## Crystals that contain lanthanum, calculated minimum direct gaps

Below are the minimum direct gaps of 15 crystals that contain lanthanum, as calculated using PBEsol in SIESTA. The crystal structures were relaxed beforehand with r2SCAN. The mean atomic mass column comes from the formula alone and involves no calculation.

| crystal | mean atomic mass (u) | minimum direct gap (eV) |
|---|---|---|
| NaLaZr2O6 (P4/mmm) | 44.03 | 3.2 |
| LaTa3O9 (Pnma) | 63.52 | 2.7 |
| CaLa2Te4 (I-42d) | 118.33 | 1.2 |
| LaAlBi2O6 (Pmn2_1) | 67.98 | 2.1 |
| LaYAl2O6 (P4/mmm) | 37.78 | 3.5 |
| LaYAl2O6 (P2_1/c) | 37.78 | 3.2 |
| LaY2AlO6 (Pmn2_1) | 43.97 | 3.7 |
| LaLuIn2O6 (I-42m) | 63.95 | 2.2 |
| La2ScAlSe6 (Fm-3m) | 82.36 | 0.8 |
| NaLaZr2O6 (I-42m) | 44.03 | 3.6 |
| KLaHf2O6 (Amm2) | 63.10 | 3.6 |
| La2Si2O7 (P2_1/m) | 40.54 | 4.9 |
| LaScO3 (cubic perovskite) | 46.37 | 2.7 |
| LaAl2BiO6 (P-3m1) | 49.78 | 2.5 |
| CaLa2S4 (I-42d) | 63.73 | 2.1 |

Of the crystals listed, La2Si2O7 has the largest minimum direct gap (4.9 eV) and La2ScAlSe6 the smallest (0.8 eV). There is a general tendency for the minimum direct gap to be smaller where the mean atomic mass is higher.

Compare NaLaZr2O6 (I-42m) with LaYAl2O6 (P2_1/c): mean atomic mass 44.03 u against 37.78 u, minimum direct gap 3.6 eV against 3.2 eV. Here the higher mean atomic mass comes with a larger minimum direct gap, contrary to the tendency. The 12 crystals that contain oxygen have a mean minimum direct gap of 3.2 eV, against 1.4 eV for the remainder.